Calculations with r2SCAN in VASP gave the maximum gap near the Fermi level, distance to the site's neighbours and change in volume per atom of 11 germanium-doped crystals. These values are collected in the table.

| crystal | crystal structure | defect | max. gap near the Fermi level (eV) | mean distance to neighbours (Å) | change in volume (%) |
|---|---|---|---|---|---|
| RbMgBO3 | P6_3/mmc | Ge-doped, cell of 36 atoms | 2.6 | 1.7785 | 5.300 |
| YAlO3 | R32 | Ge-doped, cell of 40 atoms | 2.1 | 2.1199 | 1.627 |
| ZnSiAs2 | I-42d | Ge-doped, cell of 32 atoms | 1.3 | 2.4321 | 0.617 |
| CuBS2 | I-42d | Ge-doped, cell of 32 atoms | 1.0 | 2.3511 | 4.918 |
| CuPN2 | I-42d | Ge-doped, cell of 32 atoms | 0.9 | 2.1643 | 6.029 |
| ZnO | zinc blende | Ge-doped, cell of 32 atoms | 0.8 | 1.9407 | 1.610 |
| Pb6SeS5 | P2/m | Ge-doped, cell of 24 atoms | 0.7 | 2.9315 | -0.473 |
| AlGaIn2As4 | P-42m | Ge-doped, cell of 32 atoms | 0.5 | 2.5335 | -0.341 |
| TlS | I4/mcm | Ge-doped, cell of 32 atoms | 0.5 | 2.2437 | -0.662 |
| AlGa2InSb3P | Pm | Ge-doped, cell of 32 atoms | 0.3 | 2.6781 | 0.597 |
| FeSi | P2_13 | Ge-doped, cell of 32 atoms | 0.3 | 2.5637 | 0.844 |

In most pairs of crystals, the one with the larger maximum gap near the Fermi level has the smaller distance to the site's neighbours. Check Ge-doped ZnSiAs2 and Ge-doped ZnO for yourself. Ge-doped ZnSiAs2 has the larger maximum gap near the Fermi level (1.3 eV, against 0.8 eV for Ge-doped ZnO), yet its distance to the site's neighbours (2.4321 Å) is larger than that of Ge-doped ZnO (1.9407 Å).